# Calculated Fermi velocity and volume per atom of crystals of space group Fm-3m

The Fermi velocity and volume per atom given here for 7 crystals of space group Fm-3m are results of PBEsol calculations run in VASP.

| crystal | mean Fermi velocity (×10⁵ m/s) | volume per atom (Å³) |
|---|---|---|
| AlW3 | 4.7 | 15.4 |
| CrNi3 | 2.0 | 10.7 |
| Ru3Si | 2.4 | 13.2 |
| NaLi3 | 8.2 | 24.2 |
| In3Sb | 10.6 | 26.1 |
| In3Ge | 12.0 | 23.9 |
| Fe3Ge | 2.7 | 11.2 |

- As a tendency, the volume per atom increases with the Fermi velocity.
- The tendency does not hold for In3Ge and NaLi3. Although In3Ge has a higher Fermi velocity, 12.0 ×10⁵ m/s against 8.2 ×10⁵ m/s, its volume per atom of 23.9 Å³ is smaller than the 24.2 Å³ of NaLi3.
- Among these crystals, the volume per atom is largest for In3Sb (26.1 Å³) and smallest for CrNi3 (10.7 Å³).